# Calculated minimum optical phonon frequency, mean nearest-neighbour distance and formation energy of crystals that contain oxygen

All values in the table are calculated. They cover the minimum optical phonon frequency, mean nearest-neighbour distance and formation energy of 9 crystals that contain oxygen and come from SevenNet-l3i5 runs in SevenNet.

| crystal | min. optical phonon at Γ (cm⁻¹) | mean nearest-neighbour distance (Å) | formation energy (eV/atom) |
|---|---|---|---|
| Rb8NbGaO8 (C2/m) | -195.83 | 2.29 | -1.438 |
| ErNbO4 (I-4m2) | -152.27 | 2.04 | -3.026 |
| AlAuO2 (R-3m) | -86.24 | 2.12 | -1.621 |
| LiNbH3O (P-1) | 19.03 | 1.89 | -0.631 |
| Zr3Hf3Ti2O16 (C2) | 53.80 | 1.99 | -3.309 |
| Mg4HfSnO8 (P2/m) | 71.88 | 2.05 | -2.606 |
| Hf2SiGeO8 (Pmmm) | 74.43 | 1.91 | -2.704 |
| CdPbO3 (R32) | 77.29 | 2.23 | -0.949 |
| RuO2 (rutile) | 115.76 | 1.96 | -0.989 |

The formation energy and the minimum optical phonon frequency do not appear to be related here in any clear way. Splitting the table, the 3 crystals that contain hafnium give a mean formation energy of -2.873 eV/atom, the remainder -1.442 eV/atom. The formation energy ranges from -3.309 eV/atom for Zr3Hf3Ti2O16 to -0.631 eV/atom for LiNbH3O. Any imaginary phonon frequency is listed here as a negative number, and its presence means that this form of the structure is not stable.